Calculated with r2SCAN in the unnamed plane-wave code, the density of states near the Fermi level and maximum atomic spin moment of 14 crystals of four elements are collected in the table below. Structures used here had been relaxed beforehand with PBE.

| crystal | DOS within 0.2 eV of the Fermi level (states/eV per atom) | max. spin moment of an atom (μB) |
|---|---|---|
| AlFe6AsN2 (I-42m) | 0.619 | 2.0 |
| SrMgVO4 (I4mm) | 0.286 | 0.8 |
| TiAl2CoPt2 (Amm2) | 0.506 | 1.2 |
| SrRu2PbO6 (P4mm) | 0.258 | 1.2 |
| FeCuSO (P3m1) | 0.493 | 3.5 |
| GaTlCo4Re2 (R-3m) | 0.927 | 1.5 |
| Mn2Ni4HgGe (R-3m) | 0.700 | 3.8 |
| HfVCr4C4 (C2/m) | 0.664 | 1.4 |
| MgNiPd2O4 (C2/m) | 0.256 | 0.4 |
| Mn2Co4HgGe (R-3m) | 0.635 | 3.3 |
| SrVCdO4 (I4mm) | 0.272 | 0.8 |
| GdCdHgPt (F-43m) | 0.539 | 7.1 |
| KLaV2O6 (P4/mmm) | 0.239 | 0.8 |
| TaCo3Rh3W (P-4m2) | 0.387 | 1.3 |

The highest density of states near the Fermi level in the table belongs to GaTlCo4Re2 (0.927 states/eV per atom), the lowest to KLaV2O6 (0.239 states/eV per atom). As a general tendency, a higher density of states near the Fermi level goes with a larger maximum atomic spin moment in this table. Compare GaTlCo4Re2 with GdCdHgPt. The density of states near the Fermi level of GaTlCo4Re2 is higher (0.927 states/eV per atom against 0.539 states/eV per atom), yet its maximum atomic spin moment (1.5 μB) is smaller than that of GdCdHgPt (7.1 μB). Splitting the table, the 6 crystals that contain oxygen average 0.301 states/eV per atom in density of states near the Fermi level, while the remaining ones average 0.622 states/eV per atom.